For 13 crystals that contain lithium, the formation energy, volume per atom and shear modulus below were calculated with PBE in VASP 6.6.1.

| crystal | structure | formation energy (eV/atom) | volume per atom (Å³) | shear modulus (GPa) |
|---|---|---|---|---|
| NaLiBrCl | R3m | −1.714 | 22.0 | 11.31 |
| Na3LiBr2Cl2 | Cmm2 | −1.686 | 30.5 | 3.58 |
| Cs2LiLaI6 | Fm-3m | −1.615 | 46.8 | 5.56 |
| LiScBi2O7 | C2 | −1.519 | 14.0 | 35.06 |
| Li2PbTeO6 | R3 | −1.331 | 11.4 | 64.03 |
| KNaLi2Se2 | P4mm | −1.183 | 23.0 | 13.56 |
| LiInS2 | I-42d | −0.946 | 23.3 | 16.91 |
| LiAg3Cl4 | P-43m | −0.816 | 25.9 | 4.38 |
| Li2GaPt | F-43m | −0.662 | 13.9 | 32.67 |
| LiH | rock salt | −0.419 | 8.0 | 43.15 |
| LiGa2Ru | Heusler | −0.333 | 14.0 | 43.07 |
| LiIn2Ir | Heusler | −0.316 | 17.5 | 39.03 |
| LiCo3C | Pm-3m | 0.027 | 10.3 | 92.42 |

The shear modulus is highest for LiCo3C (92.42 GPa) and lowest for Na3LiBr2Cl2 (3.58 GPa). Crystals with a larger volume per atom mostly have a lower shear modulus.

Compare LiInS2 and NaLiBrCl: the volume per atom is 23.3 Å³ against 22.0 Å³, the shear modulus 16.91 GPa against 11.31 GPa, so LiInS2 combines a larger volume per atom with a shear modulus that is higher. The 3 crystals that contain chlorine have a mean shear modulus of 6.42 GPa, the others one of 38.55 GPa.